**Tabulated mean nearest-neighbour distance, band gap and density for crystals that contain bromine**

The mean nearest-neighbour distance, band gap and density of 8 crystals that contain bromine were calculated with PBEsol by means of VASP 6.6.1. The values are reported in the table below. No calculation enters the mean atomic mass, which is fixed by the formula of each crystal. The calculations do not establish that every one of these crystals can be made, and a number of them exist only on paper.

| crystal | mean nearest-neighbour distance (Å) | band gap (eV) | density (g/cm³) | mean atomic mass (u) |
|---|---|---|---|---|
| Ag2AuBr3 (Cmcm) | 2.685 | 0.0 | 7.632 | 109 |
| InSnBrO3 (Pmmm) | 2.116 | 0.0 | 6.325 | 60 |
| VMnAs2Br2 (Pm) | 2.438 | 0.0 | 5.717 | 69 |
| CsHgBr3 (P6_3mc) | 3.015 | 1.6 | 5.513 | 115 |
| SrAgSBr (P4/nmm) | 2.838 | 0.9 | 5.152 | 77 |
| LaYBr3Cl3 (P3) | 2.869 | 3.5 | 4.466 | 72 |
| K2PdBr4 (I4/mmm) | 2.764 | 0.0 | 3.909 | 72 |
| Rb4I3Br (Pm-3m) | 3.603 | 3.9 | 3.563 | 100 |

The mean nearest-neighbour distance ranges from 2.116 Å for InSnBrO3 to 3.603 Å for Rb4I3Br. The mean nearest-neighbour distance and the band gap are broadly related in the same sense, a larger mean nearest-neighbour distance usually going with a larger band gap. An exception is provided by CsHgBr3 and LaYBr3Cl3. The mean nearest-neighbour distance is larger for CsHgBr3, at 3.015 Å compared with 2.869 Å, yet the band gap of CsHgBr3 is smaller, at 1.6 eV compared with 3.5 eV. For SrAgSBr and LaYBr3Cl3 the mean nearest-neighbour distance is practically the same, 2.838 Å against 2.869 Å. The band gap, however, is 0.9 eV in the one case and 3.5 eV in the other.